The following table reports calculated maximum zone-centre phonon frequency without LO shift, mean nearest-neighbour distance and minimum optical phonon frequency for 8 crystals of space group Pmn2_1. The calculations were made with PBEsol, and VASP was used throughout.

| crystal | max. phonon at Γ, no LO shift (cm⁻¹) | mean nearest-neighbour distance (Å) | min. optical phonon at Γ (cm⁻¹) |
|---|---|---|---|
| Pb2SeS | 181.3 | 2.9529 | 26.61 |
| Li3TaO4 | 833.6 | 1.8964 | 86.78 |
| GaAlN2 | 714.3 | 1.9022 | 156.46 |
| CoNiB2 | 777.0 | 1.9428 | 191.44 |
| FeSbI | 263.3 | 2.5152 | 108.92 |
| MgZnTe2 | 267.1 | 2.6700 | 36.09 |
| FeAsCl | 377.3 | 2.2502 | 121.98 |
| Ga2SeS | 366.4 | 2.3849 | 57.05 |

Of the crystals in the table, Pb2SeS has the largest mean nearest-neighbour distance, at 2.9529 Å, and Li3TaO4 the smallest, at 1.8964 Å. In general, a larger mean nearest-neighbour distance is accompanied by a lower maximum zone-centre phonon frequency without LO shift, though the relation is not strict. The tendency does not hold for CoNiB2 and GaAlN2. With a mean nearest-neighbour distance of 1.9428 Å, CoNiB2 lies above GaAlN2 at 1.9022 Å, yet the maximum zone-centre phonon frequency without LO shift of CoNiB2 is higher, with 777.0 cm⁻¹ against 714.3 cm⁻¹.